The maximum zone-centre phonon frequency without LO shift and volume per atom given here for 11 crystals that contain tungsten are calculated values (r2SCAN+D3(BJ), the unnamed code).

| crystal | structure | max. phonon at Γ, no LO shift (cm⁻¹) | volume per atom (Å³) |
|---|---|---|---|
| W2Te3Se | P3m1 | 278 | 24.1 |
| WTeSe | P-6m2 | 298 | 22.9 |
| WSe2 | Pmn2_1 | 302 | 21.2 |
| WSe2 | P6_3mc | 312 | 20.7 |
| WMo3Se8 | P-6m2 | 357 | 20.5 |
| WMoSe2S2 | P-6m2 | 463 | 19.2 |
| WMoSe2S2 | Cm | 436 | 19.1 |
| W2Mo2Se3S5 | P3m1 | 450 | 18.9 |
| WS2 | R3m | 439 | 18.0 |
| W2MoS6 | P3m1 | 475 | 17.9 |
| WMoO4 | Cm | 738 | 11.3 |

Of the crystals in the table, W2Te3Se has the largest volume per atom (24.1 Å³) and WMoO4 the smallest volume per atom (11.3 Å³). A larger volume per atom is mostly accompanied by a lower maximum zone-centre phonon frequency without LO shift in this table. One deviation concerns WMoSe2S2 (P-6m2) and WS2: with 19.2 Å³ against 18.0 Å³, WMoSe2S2 (P-6m2) has the larger volume per atom, yet its maximum zone-centre phonon frequency without LO shift, 463 cm⁻¹, is higher than the 439 cm⁻¹ of WS2. The mean volume per atom is 20.8 Å³ over the 8 entries that contain selenium and 15.7 Å³ over all other entries.

These results do not show that every listed crystal can be prepared. Some of the structures are hypothetical.